For 10 crystals that contain zirconium, the mean nearest-neighbour distance, minimum direct gap and formation energy listed here were calculated with PBEsol, using the unnamed code.

```
crystal         structure  mean nearest-neighbour distance (Å)  minimum direct gap (eV)  formation energy (eV/atom)
ZrHf3O8              P2/m                               2.0840                      3.8                      -3.493
Ba3SrZr2Hf2O12       I4mm                               2.2429                      3.3                      -3.390
ZrHf2TiO8            Amm2                               1.9995                      2.9                      -3.362
BaSrZrTiO6           Pmm2                               2.1000                      2.8                      -3.283
Zr4SeO7              Pmm2                               2.0864                      1.2                      -3.119
Zr3GeO8             I-42m                               1.9451                      4.2                      -3.083
KScZr2O6           P4/mmm                               2.1766                      2.0                      -2.922
SrZrTiPbO6           Pmm2                               2.0502                      2.8                      -2.868
Zr2Pb3O7           I4/mmm                               2.1881                      2.0                      -2.215
BaZrSe3              Pnma                               2.7584                      0.4                      -1.686
```

With -1.686 eV/atom, BaZrSe3 has the highest formation energy in the table, and ZrHf3O8 has the lowest, at -3.493 eV/atom. A larger minimum direct gap is, for the most part, accompanied by a lower formation energy. For Zr3GeO8, the minimum direct gap of 4.2 eV exceeds the 2.9 eV of ZrHf2TiO8, yet its formation energy is higher, -3.083 eV/atom against -3.362 eV/atom, contrary to the trend. Among the 3 crystals that contain hafnium, the mean formation energy is -3.415 eV/atom, compared with -2.739 eV/atom for the remaining ones.

It should be kept in mind that calculations like these say nothing about whether each crystal can be made, and some are known only on paper.